### Calculated effective electron mass and elastic constant C13 of crystals that contain caesium

The table below lists the effective electron mass and elastic constant C13 of 10 crystals that contain caesium, all calculated with PBE in Quantum ESPRESSO.

```
crystal             electron mass (mₑ)  C13 (GPa)
Cs3NbO8 (I-42m)                    2.0      14.00
CsScPBr (R3m)                      0.8      16.47
CsLiTeO4 (I-4)                     0.8      13.70
CsPbBrCl2 (P4/mmm)                 0.2       7.14
CsRbClF (P4mm)                     0.5       8.57
CsTlI2 (P-3m1)                     0.4       8.14
Cs3BrCl2 (P-6m2)                   0.4       7.24
CsPbIF2 (P4/mmm)                   0.3       7.34
CsTlBr2 (P-3m1)                    0.4       9.44
CsNaCl2 (R-3m)                     0.4      11.91
```

As a rule, though not always, a crystal with a larger effective electron mass also has a higher elastic constant C13. CsRbClF and CsNaCl2 go against this trend. CsRbClF has the larger effective electron mass of the two (0.5 mₑ against 0.4 mₑ), yet its elastic constant C13, 8.57 GPa, is lower than that of CsNaCl2, 11.91 GPa. The elastic constant C13 ranges from 7.14 GPa for CsPbBrCl2 to 16.47 GPa for CsScPBr.